A comparison of minimum optical phonon frequency, volume per atom and maximum zone-centre phonon frequency without LO shift among crystals that contain chlorine

The following table summarises calculated minimum optical phonon frequency, volume per atom and maximum zone-centre phonon frequency without LO shift for 7 crystals that contain chlorine, obtained with GFN1-xTB in tblite 0.8.0.

| crystal | structure | min. optical phonon at Γ (cm⁻¹) | volume per atom (Å³) | max. phonon at Γ, no LO shift (cm⁻¹) |
|---|---|---|---|---|
| Ag2BrCl | P4/nmm | 11 | 23.529 | 200.1 |
| Ag4Br3Cl | Pm-3m | 19 | 24.371 | 133.8 |
| Ag3BrCl2 | Immm | 29 | 22.852 | 184.8 |
| AgCl | wurtzite | 30 | 27.683 | 225.2 |
| CuAg3Br2Cl2 | R-3m | 39 | 21.826 | 235.3 |
| Cu4Br3Cl | Pm-3m | 50 | 19.091 | 175.5 |
| CuCl | wurtzite | 51 | 20.915 | 255.5 |

Sorting the crystals by minimum optical phonon frequency reveals a general tendency for the volume per atom to be smaller where the minimum optical phonon frequency is higher. A counterexample is provided by AgCl, whose minimum optical phonon frequency of 30 cm⁻¹ is higher than the 11 cm⁻¹ of Ag2BrCl, while its volume per atom of 27.683 Å³ is larger than that of Ag2BrCl, which is 23.529 Å³.

Among all entries, the highest minimum optical phonon frequency is found for CuCl and the lowest minimum optical phonon frequency for Ag2BrCl, with values of 51 cm⁻¹ and 11 cm⁻¹ respectively. Averaged over the 3 crystals that contain copper, the minimum optical phonon frequency is 47 cm⁻¹, compared with 22 cm⁻¹ for the others.